Crystals of space group P1 that contain arsenic: volume per atom and formation energy

14 crystals of space group P1 that contain arsenic were calculated with PBEsol in VASP 6.6.1. The table gives their volume per atom and formation energy.

\begin{tabular}{lrr}
\hline
crystal & volume per atom (Å³) & formation energy (eV/atom) \\
\hline
Ba2PbAs2O8 & 15.5 & -2.04 \\
Ga4In2Sb3AsP2 & 26.3 & -0.18 \\
Al2Ga3InSb3As3 & 26.6 & -0.18 \\
AlGa3In4As4P4 & 24.0 & -0.27 \\
Ga6Sb2AsP3 & 23.0 & -0.26 \\
Ga5SbAs2N2 & 18.1 & -0.19 \\
Hg2GeSnAsP3 & 24.3 & 0.02 \\
Fe4SbAs3S4 & 14.4 & -0.56 \\
Ta2SbAsO8 & 13.0 & -2.22 \\
In10Sb3As6P & 29.8 & -0.15 \\
Al3GaIn4As4P4 & 24.0 & -0.32 \\
Zn2Si2SbAsP2 & 21.3 & -0.15 \\
MgGeSbAs & 27.8 & -0.06 \\
Be2SiSnSbAs3 & 21.7 & -0.09 \\
\hline
\end{tabular}

Of all entries, Hg2GeSnAsP3 reaches the highest formation energy (0.02 eV/atom), while Ta2SbAsO8 has the lowest (−2.22 eV/atom). As a rule, the entries with higher formation energies also show larger volumes per atom. Counterexample: Hg2GeSnAsP3, formation energy 0.02 eV/atom, volume per atom 24.3 Å³, against In10Sb3As6P, formation energy −0.15 eV/atom, volume per atom 29.8 Å³. The formation energy is higher for Hg2GeSnAsP3, the volume per atom smaller.